For 11 crystals of space group P31m we calculated the elastic constant C44, mean nearest-neighbour distance and longitudinal speed of sound with PBEsol in the unnamed plane-wave code, and the results are gathered in the table below. Note on the columns: the mean atomic mass follows from the formula alone and does not depend on the calculations.

```
crystal        C44 (GPa)  mean nearest-neighbour distance (Å)  mean atomic mass (u)  longitudinal speed of sound (km/s)
Al5GaN6            105.9                                 1.90                 24.06                                9.71
Ga6AsN5             73.4                                 1.99                 46.94                                6.67
Si2SnC              58.3                                 2.01                 46.72                                6.71
GaIn5N6             53.0                                 2.07                 60.66                                5.70
Sc3Al3In5BN12       49.2                                 1.92                 40.37                                6.83
In6AsN5             39.1                                 2.19                 69.49                                5.10
GaIn5P6             28.4                                 2.46                 69.14                                4.94
Si3Ge6SnPb2         27.9                                 2.51                 87.76                                4.17
AlGa2In3As6         25.9                                 2.50                 80.03                                4.42
GaIn5As6            22.6                                 2.56                 91.11                                4.10
MgCd5SeS5           14.8                                 2.50                 68.80                                4.20
```

The highest elastic constant C44 in the table belongs to Al5GaN6 (105.9 GPa), and the lowest to MgCd5SeS5 (14.8 GPa). The elastic constant C44 and the mean nearest-neighbour distance broadly move in opposite directions here, with a higher elastic constant C44 typically paired with a smaller mean nearest-neighbour distance. One exception to this is Si2SnC, which has a higher elastic constant C44 than Sc3Al3In5BN12 (58.3 GPa against 49.2 GPa), yet its mean nearest-neighbour distance of 2.01 Å is larger than the 1.92 Å of Sc3Al3In5BN12. If we separate out the 5 crystals that contain nitrogen, their mean elastic constant C44 is 64.1 GPa, against 29.6 GPa for the remainder of the table. A clean trend appears in the series GaIn5N6 53.0 GPa, GaIn5P6 28.4 GPa, GaIn5As6 22.6 GPa: as one element is exchanged for the next one down its group, the elastic constant C44 goes down at each step.